# Films with (110) faces and their computed electron affinity and band gap

Below are electron affinity and band gap of 13 films with (110) faces. They come from PBE+D3(BJ) calculations run in CP2K.

```
crystal,crystal structure,film,electron affinity (eV),band gap (eV)
Hg2TeSe(110),Pmc2_1,3.9 Å,4.2,0.98
RbKIBr(110),P4/mmm,7.1 Å,1.7,4.14
InP(110),zinc blende,6.3 Å,4.6,0.72
AlAs(110),zinc blende,4.1 Å,3.6,1.87
SiO2(110),rutile,5.9 Å,4.2,4.03
LiCl(110),rock salt,9.0 Å,1.6,4.99
InAs(110),zinc blende,6.5 Å,4.4,0.50
KF(110),rock salt,5.6 Å,1.1,4.32
CuI(110),zinc blende,6.3 Å,4.0,0.87
GaP(110),–,"10 Å, P at the surface",4.3,0.99
CaHF(110),half-Heusler,11.5 Å,0.6,4.35
GeSn(110),zinc blende,"6.5 Å, H-capped",3.7,0.90
LiGaO2(110),P4/mmm,4.2 Å,4.7,1.20
```

Of all entries, LiGaO2(110) has the largest electron affinity (4.7 eV). CaHF(110) has the smallest (0.6 eV). Crystals with a larger electron affinity mostly have a smaller band gap. One exception involves LiGaO2(110) and CuI(110). Of the two, LiGaO2(110) has the larger electron affinity, 4.7 eV to 4.0 eV. Its band gap, at 1.20 eV, is larger than the 0.87 eV of CuI(110). SiO2(110) and GeSn(110) form one more exception. SiO2(110) has the larger electron affinity of the two, 4.2 eV against 3.7 eV. Its band gap is larger all the same, 4.03 eV against 0.90 eV.